For 11 films with (110) faces, the minimum direct gap, electron affinity and mean nearest-neighbour distance were calculated with PBE. The calculations were performed with SIESTA, and the results are collected in the table.

| crystal | crystal structure | film | minimum direct gap (eV) | electron affinity (eV) | mean nearest-neighbour distance (Å) |
|---|---|---|---|---|---|
| BaWO4(110) | I4_1/amd | 5.7 Å | 4.6 | 2.0 | 1.9396 |
| ZrO2(110) | I4_1/amd | 5.6 Å | 3.8 | 2.7 | 1.9782 |
| BaTe(110) | rock salt | 4.9 Å | 3.0 | 1.2 | 3.3267 |
| ZnS(110) | – | 10 Å, S at the surface | 2.6 | 3.4 | 2.3186 |
| AlP(110) | zinc blende | 3.9 Å | 2.5 | 3.6 | 2.3186 |
| Na2S(110) | antifluorite | 13.9 Å | 2.4 | 2.0 | 2.8058 |
| Na2Se(110) | – | 10 Å, Na at the surface | 2.2 | 2.2 | 2.8978 |
| In2Si2O7(110) | C2/m | 5.2 Å | 1.8 | 5.5 | 1.7521 |
| InN(110) | zinc blende | 3.5 Å | 1.4 | 4.1 | 2.0988 |
| AlCuTe2(110) | I-42d | 8.6 Å | 1.3 | 3.9 | 2.6023 |
| Si2C(110) | Imma | 6.4 Å | 0.4 | 4.7 | 1.8301 |

Of the crystals listed, BaWO4(110) has the largest minimum direct gap (4.6 eV) and Si2C(110) the smallest minimum direct gap (0.4 eV). Where the minimum direct gap is larger, the electron affinity is mostly smaller.

An exception to this trend is ZrO2(110): its minimum direct gap is larger than that of Na2S(110) (3.8 eV vs 2.4 eV), yet its electron affinity is larger (2.7 eV vs 2.0 eV). When the crystals are divided according to whether they contain oxygen, the mean minimum direct gap is 3.4 eV for the 3 that do and 2.0 eV for those that do not.